We ran r2SCAN calculations in VASP on 6 crystals of three elements, and the table shows the resulting minimum direct gap, Poisson's ratio, elastic constant C44 and elastic constant C11.

| crystal | minimum direct gap (eV) | Poisson's ratio | C44 (GPa) | C11 (GPa) |
|---|---|---|---|---|
| Rb2PtI6 (Fm-3m) | 0.633 | 0.289 | 7.84 | 17.1 |
| AlB2As3 (P3m1) | 1.117 | 0.195 | 68.76 | 213.7 |
| Si2GeSn (P-4m2) | 0.477 | 0.220 | 61.65 | 146.3 |
| GeSnO4 (F-43m) | 2.802 | 0.405 | 33.71 | 117.0 |
| ScIn3N4 (Pm-3m) | 1.189 | 0.253 | 137.43 | 301.5 |
| ScGa2N3 (P3m1) | 2.442 | 0.329 | 38.78 | 299.8 |

GeSnO4 shows the largest minimum direct gap in this set, 2.802 eV, and Si2GeSn the smallest, 0.477 eV. As a rule of thumb for this table, a larger minimum direct gap goes along with a higher Poisson's ratio, though not in every case. The tendency does not hold for AlB2As3 and Rb2PtI6. Although the minimum direct gap of AlB2As3 is larger (1.117 eV against 0.633 eV), its Poisson's ratio is lower than that of Rb2PtI6 (0.195 against 0.289).